This entry collects the work function, mean nearest-neighbour distance and surface energy of 14 films that contain silicon. The values are results of LDA calculations performed with GPAW 26.7.0.

| crystal | crystal structure | film | work function (eV) | mean nearest-neighbour distance (Å) | surface energy (J/m²) |
|---|---|---|---|---|---|
| Si2GeC(11-20) | P3m1 | 5.1 Å | 4.9 | 2.0445 | 0.817 |
| SrSi(100) | Cmcm | 4.7 Å | 2.8 | 2.7031 | 0.980 |
| Si3Ge2C(100) | I-4m2 | 7.2 Å | 4.9 | 2.1236 | 1.103 |
| CoNiSiGe(110) | P4mm | 4.4 Å | 5.1 | 2.2851 | 1.384 |
| CaHfSi2(010) | Amm2 | 4.0 Å | 3.8 | 2.5824 | 1.688 |
| HfTaSi4(100) | Pmma | 5.4 Å | 4.7 | 2.4915 | 1.752 |
| TiSiGe(001) | C2/c | 10.7 Å | 4.1 | 2.5277 | 2.016 |
| NiPdSi2(010) | Pmn2_1 | 16.0 Å | 5.0 | 2.3117 | 2.071 |
| ZrTiSi2(010) | P2_1/m | 3.7 Å | 4.3 | 2.5011 | 2.197 |
| WSiGe(001) | Cmcm | 11.5 Å | 4.6 | 2.5425 | 2.303 |
| Co2SiGe(001) | P2_1 | 17.8 Å | 4.8 | 2.2819 | 2.375 |
| W3Si4Ge2(010) | C2/m | 9.1 Å | 4.6 | 2.5140 | 2.389 |
| WMoSi4(110) | P4/mmm | 9.0 Å | 4.5 | 2.5135 | 2.544 |
| MoSi2(001) | I4/mmm | 3.9 Å | 4.5 | 2.4628 | 2.618 |

- The values of work function lie between 2.8 eV, found for SrSi(100), and 5.1 eV, found for CoNiSiGe(110).
- Crystals with a larger mean nearest-neighbour distance tend, on the whole, to have a smaller work function.
- Compare WSiGe(001) and ZrTiSi2(010): the mean nearest-neighbour distance is larger for WSiGe(001) (2.5425 Å against 2.5011 Å), whereas the work function of WSiGe(001) is larger (4.6 eV against 4.3 eV). This does not follow the tendency.